Calculated values of density of states near the Fermi level, outward shift of the neighbours and maximum shift of a host atom for palladium vacancies

We report the density of states near the Fermi level, outward shift of the neighbours and maximum shift of a host atom of 10 palladium vacancies. Each value was calculated with PBEsol, as implemented in VASP.

| crystal | crystal structure | defect | DOS within 0.4 eV of the Fermi level (states/eV per atom) | mean outward shift of neighbours (Å) | max. shift of a host atom (Å) |
|---|---|---|---|---|---|
| Pd2Si | I4/mmm | Pd vacancy, +1.5% biaxial strain in the (001) plane, cell of 23 atoms | 0.431 | −0.03 | 0.051 |
| LaPd5 | P6/mmm | Pd vacancy (8-fold site), cell of 35 atoms | 0.710 | −0.09 | 0.144 |
| PdPt | P4/mmm | Pd vacancy, −0.5% biaxial strain in the (001) plane, cell of 31 atoms | 1.457 | −0.05 | 0.081 |
| CaPdPb | P-62m | Pd vacancy (next to 3 Ca and 6 Pb), cell of 26 atoms | 0.487 | −0.04 | 0.175 |
| SrPd2 | cubic Laves | Pd vacancy, cell of 23 atoms | 0.437 | 0.01 | 0.035 |
| PdPtSi | I-4m2 | Pd vacancy, cell of 23 atoms | 0.385 | −0.11 | 0.108 |
| Lu2Pd2Pb | P4/mbm | Pd vacancy, cell of 29 atoms | 0.533 | −0.04 | 0.114 |
| AgPd2Sn2 | P3m1 | Pd vacancy (next to 3 Ag, 3 Pd and 5 Sn), cell of 29 atoms | 0.341 | −0.08 | 0.186 |
| LiPd2Ge | Heusler | Pd vacancy, cell of 31 atoms | 0.402 | −0.15 | 0.298 |
| NiPdSi4 | R-3m | Pd vacancy, cell of 23 atoms | 0.318 | −0.14 | 0.267 |

Values of the maximum shift of a host atom lie between 0.035 Å, for the Pd vacancy in SrPd2, and 0.298 Å, for the Pd vacancy in LiPd2Ge. Where the outward shift of the neighbours is larger, the maximum shift of a host atom is usually smaller. Compared with the Pd vacancy in PdPtSi, the Pd vacancy in CaPdPb has a larger outward shift of the neighbours (−0.04 Å against −0.11 Å) but a larger maximum shift of a host atom (0.175 Å against 0.108 Å), contrary to the trend.